Here is a table of 15 crystals that contain gold with their minimum optical phonon frequency, formation energy and Young's modulus, all calculated with PET-OMat-S in UPET.

```
crystal               min. optical phonon at Γ (cm⁻¹)  formation energy (eV/atom)  Young's modulus (GPa)
Ni3Au (Cu3Au type)                              134.8                       0.081                 181.92
Hf4ZnAu (C2/m)                                   39.6                      -0.318                 139.31
Cu2Au3Pd2Si3 (P2/m)                              43.1                      -0.142                  96.36
CoAuSi2 (Pmn2_1)                                 55.2                      -0.113                  80.63
Co3Au5 (P4mm)                                    27.9                       0.126                  76.88
Cu5AuSn2 (Amm2)                                  60.9                      -0.009                  75.37
NiAu3 (Cu3Au type)                               77.9                       0.067                  71.24
InAuPd2 (P3m1)                                   49.3                      -0.084                  68.26
Al5In3Au4 (P-42m)                                52.0                      -0.336                  65.95
Ag2Au3Pd2Si3 (P2/m)                              35.7                      -0.116                  63.51
Mn2NiAuBi2 (R3m)                                 46.2                       0.097                  63.10
In2Au (antifluorite)                            108.3                      -0.257                  59.79
ZnAu5 (R32)                                      34.3                      -0.094                  49.68
AgAuSn2 (P3m1)                                   25.5                      -0.104                  34.46
CuAuI2 (R3m)                                     19.4                      -0.132                  27.51
```

Comparing the formation energy with the Young's modulus across the table, no obvious trend shows up.